### Calculated maximum zone-centre phonon frequency without LO shift and density for crystals that contain cobalt

PBE calculations in VASP gave the maximum zone-centre phonon frequency without LO shift and density listed here for 9 crystals that contain cobalt.

```
crystal            max. phonon at Γ, no LO shift (cm⁻¹)  density (g/cm³)
Al2CoCu (P-6m2)                                     354             5.61
AlCoCu (I4mm)                                       313             6.90
Zr2Co2SbAs (R3m)                                    255             7.74
Fe2CoNi (P4/mmm)                                    249             8.28
FeCo2 (I4/mmm)                                      262             8.59
CoGe (P2_13)                                        285             8.77
Co2Rh (CdI2 type)                                   273             9.98
Fe2CoAu (P4/mmm)                                    238            11.44
Co2PdPt (Pmmm)                                      216            12.99
```

The density ranges from 5.61 g/cm³ for Al2CoCu to 12.99 g/cm³ for Co2PdPt. Crystals with a higher maximum zone-centre phonon frequency without LO shift mostly have a lower density. CoGe goes against this: its maximum zone-centre phonon frequency without LO shift is higher than that of Zr2Co2SbAs (285 cm⁻¹ against 255 cm⁻¹), yet its density is higher (8.77 g/cm³ against 7.74 g/cm³).